For 7 films that contain selenium, the table lists minimum direct gap, ionisation energy and electron affinity. These are calculated values, obtained with HSE06+D3(BJ) in VASP 6.6.1. These calculations start from structures relaxed earlier with PBE.

```
crystal          crystal structure    film  minimum direct gap (eV)  ionisation energy (eV)  electron affinity (eV)
CdSe(10-10)               wurtzite  11.4 Å                     2.00                     6.3                     4.3
HgSe(110)              zinc blende  11.1 Å                     0.95                     5.8                     4.9
ZnSe(10-10)               wurtzite  10.5 Å                     2.70                     6.3                     3.6
Bi3SbTe5Se(010)                 Cm   8.6 Å                     1.59                     5.5                     4.0
Cd2SeS(11-20)                 P3m1   6.4 Å                     2.77                     6.5                     3.8
CdHgSeS(11-20)                P3m1   8.6 Å                     2.01                     6.4                     4.4
Zn2CdSe2S(010)                  Cm   8.1 Å                     2.79                     6.5                     3.7
```

Of all the crystals here, HgSe(110) has the largest electron affinity (4.9 eV) and ZnSe(10-10) the smallest (3.6 eV). In most cases a larger electron affinity goes with a smaller minimum direct gap, although there are exceptions. CdHgSeS(11-20) has a larger electron affinity than Bi3SbTe5Se(010) (4.4 eV against 4.0 eV), but its minimum direct gap, 2.01 eV, is larger than that of Bi3SbTe5Se(010), 1.59 eV.